The table lists 7 point defects in crystals that contain nitrogen with their maximum atomic spin moment and maximum gap near the Fermi level. All values were calculated with PBEsol0 in VASP 6.6.1. Atomic positions and cells were relaxed beforehand with PBEsol.

\begin{tabular}{lrrrr}
\hline
crystal & crystal structure & defect & max. spin moment of an atom (μB) & max. gap near the Fermi level (eV) \\
\hline
Ge3Sn3N8 & R-3m & Ge vacancy (6-fold site), cell of 27 atoms & 0.5 & 0.3 \\
Al2GaN3 & P3m1 & Cd-doped, cell of 24 atoms & 0.2 & 2.5 \\
Ga3InN4 & P3m1 & Fe-doped, cell of 32 atoms & 4.0 & 2.5 \\
Zr3Si3N8 & R3 & 6.25\% S & 0.2 & 2.7 \\
Si3N4 & P31c & close pair of C dopants, cell of 28 atoms & 0.4 & 2.9 \\
Ge3N4 & P6\_3/m & N interstitial, cell of 43 atoms & 0.6 & 3.1 \\
Si3Ge3N8 & P-6 & 8.33\% Al & 0.3 & 4.0 \\
\hline
\end{tabular}

Si3Ge3N8 with 8.33% Al has the largest maximum gap near the Fermi level, with 4.0 eV. The Ge vacancy in Ge3Sn3N8 has the smallest, with 0.3 eV. In this table, the maximum atomic spin moment does not follow the maximum gap near the Fermi level in any clear way. Split the table by whether the crystals contain silicon. The 3 that do have a mean maximum gap near the Fermi level of 3.2 eV. The others average 2.1 eV.